## Crystals of space group P-43m that contain silicon: lattice parameter a and Young's modulus

The 6 crystals of space group P-43m that contain silicon in the table below are compared by their lattice parameter a and Young's modulus. Every entry is a calculated value, obtained with PBEsol as implemented in SIESTA.

| crystal | a (Å) | Young's modulus (GPa) |
|---|---|---|
| Si3Sn5 | 6.16 | 81.5 |
| Mg3Cd5Si4 | 6.34 | 82.6 |
| Si5Sn3 | 5.88 | 104.7 |
| Si5Ge3 | 5.55 | 137.7 |
| Si4Ge3C | 5.26 | 158.7 |
| Si4GeC3 | 4.68 | 266.3 |

The table points to an inverse tendency: the Young's modulus mostly declines as the lattice parameter a grows. One departure from the rule concerns Mg3Cd5Si4 and Si3Sn5. Although Mg3Cd5Si4 has the larger lattice parameter a (6.34 Å, compared with 6.16 Å), its Young's modulus of 82.6 GPa is higher than the 81.5 GPa of Si3Sn5. Among these crystals, Mg3Cd5Si4 has the largest lattice parameter a, at 6.34 Å, and Si4GeC3 the smallest, at 4.68 Å.